This table holds band gap, formation energy and volume per atom for 13 crystals of space group R3m that contain chlorine. The calculations used PBEsol as implemented in Quantum ESPRESSO 7.5.

```
crystal     band gap (eV)  formation energy (eV/atom)  volume per atom (Å³)
CsClO3               5.19                       −0.87                19.372
RbClO3               5.09                       −0.85                17.461
KClO3                4.98                       −0.84                16.267
Pb2ClF3              3.85                       −2.04                20.490
Cs2ZrI3Cl3           2.02                       −1.77                38.263
CsS3Cl               1.70                       −0.41                38.887
BaSnPCl              1.08                       −1.17                30.801
Cs2SiI3Cl3           1.06                       −1.34                36.346
CuRh2N2Cl2           0.00                        0.09                13.699
GeSnPCl              0.00                       −0.28                22.613
Cd2SbCl              0.00                       −0.27                32.323
SnPbPCl              0.00                       −0.41                26.061
NiAgPCl              0.00                       −0.19                16.343
```

Crystals with a higher formation energy mostly have a smaller band gap. KClO3 and Cs2SiI3Cl3 break the trend. With −0.84 eV/atom, the formation energy of KClO3 is higher than the −1.34 eV/atom of Cs2SiI3Cl3. The band gap of KClO3 is larger, though: 4.98 eV against 1.06 eV. Some of these crystals exist only on paper. The calculations do not show whether they can all be made.